# Calculated values of maximum atomic spin moment and substitution energy: point defects in crystals that contain oxygen

The table lists the maximum atomic spin moment and substitution energy of 15 point defects in crystals that contain oxygen, calculated with PBE in the unnamed plane-wave code.

```
crystal,crystal structure,defect,max. spin moment of an atom (μB),substitution energy (eV)
Mn3O4,I4_1/amd,"S-doped, cell of 28 atoms",3.93,2.555
La2Ti2O7,Cmc2_1,"Ce-doped, cell of 44 atoms",0.73,0.342
ZnSiO3,C2/m,"N-doped, cell of 30 atoms",0.57,4.273
Ba2HfTiO6,Amm2,"N-doped, cell of 40 atoms",0.56,5.086
Mg2TiGeO6,R3,"N-doped, cell of 40 atoms",0.55,5.237
Na2TaNbO6,R3,"N-doped, cell of 30 atoms",0.51,5.161
MgZn2O3,Pmm2,"N-doped, cell of 48 atoms",0.51,5.244
SiO2,P6_322,"N-doped, cell of 36 atoms",0.48,5.399
Sr2MgReO6,Fm-3m,"N-doped, cell of 40 atoms",0.33,2.895
MgO,I4/mmm,"P-doped, +0.8% biaxial strain in the (001) plane, cell of 54 atoms",0.31,9.271
RbNaH2O2,Pm,"N-doped, +1% biaxial strain in the (001) plane, cell of 36 atoms",0.23,4.819
SrAg4PbO4,C2,"P-doped, cell of 30 atoms",0.21,2.528
InBO3,R-3c,"Hg-doped, cell of 40 atoms",0.20,9.448
TiSiO4,P2,"In-doped, cell of 36 atoms",0.12,7.423
Ti4Bi2O11,C2/m,"Si-doped, cell of 34 atoms",0.10,-0.732
```

The maximum atomic spin moment shows no obvious dependence on the substitution energy across the table. Defect energies are given for neutral defects, with atoms exchanged with the pure elements.